Net spin moments per atom for a set of crystals that contain tellurium

Using SIESTA 5.4.2 with LDA, I obtained net spin moments per atom for 17 crystals that contain tellurium. These are listed in the table. For the structures, I used those obtained earlier by relaxation with rev-vdW-DF2. The mean atomic mass is not a result of the calculations. It follows directly from the formula.

| crystal | net moment per atom (μB) | mean atomic mass (u) |
|---|---|---|
| VMoTe2Se2 (P3m1) | 0.13 | 93.34 |
| VMo3Te8 (P-6m2) | 0.06 | 113.30 |
| Mn2TeSe (P4mm) | 0.72 | 79.11 |
| TaCrTe4 (Pmn2_1) | 0.45 | 123.89 |
| VMoTe4 (P-6m2) | 0.11 | 109.55 |
| FeCuTeSe (Pmm2) | 0.00 | 81.49 |
| TaCrTe4 (P2/m) | 0.42 | 123.89 |
| Cr2TeSe2 (R3m) | 1.20 | 77.91 |
| ReWTe4 (P-3m1) | 0.00 | 146.74 |
| FeTe (Cmme) | 0.00 | 91.72 |
| VMoTeSe2S (P3m1) | 0.14 | 77.42 |
| MnGe2Te4 (R3m) | 0.46 | 101.51 |
| V2Te2SeS (P3m1) | 0.27 | 78.02 |
| TaFeTe4 (P2/m) | 0.17 | 124.53 |
| ReMoTeSe3 (P3m1) | 0.00 | 107.78 |
| CrTe2 (P-3m1) | 0.81 | 102.40 |
| CrPtTe4 (P2/m) | 0.46 | 126.25 |

I separated the 5 crystals that contain chromium from the rest. Their mean net spin moment per atom is 0.67 μB, that of the rest 0.17 μB. Within this set, the mean atomic mass does not follow the net spin moment per atom in any recognizable manner.